The table below lists the minimum direct gaps of 8 crystals of space group Pm, calculated with r2SCAN+D3(BJ) in VASP 6.6.1. Structural relaxation had been carried out beforehand using PBE. Unlike the other columns, the mean atomic mass is determined by the formula alone and is not a result of the calculations.

| crystal | mean atomic mass (u) | minimum direct gap (eV) |
|---|---|---|
| SiGe5N8 | 35.95 | 2.817 |
| Ga4Te2SeS | 80.64 | 1.459 |
| Al2BAsN4 | 24.47 | 2.708 |
| In4Te2SeS | 103.19 | 1.405 |
| ZnAl6SnN8 | 28.63 | 2.718 |
| Al4Te2SeS | 59.27 | 1.830 |
| Al3InSb2P2 | 62.65 | 0.383 |
| Si2GeN4 | 26.40 | 4.004 |

Crystals with a higher mean atomic mass tend to have a smaller minimum direct gap. An exception is SiGe5N8: its mean atomic mass (35.95 u) is higher than that of Al2BAsN4 (24.47 u), yet its minimum direct gap (2.817 eV) is larger than that of Al2BAsN4 (2.708 eV).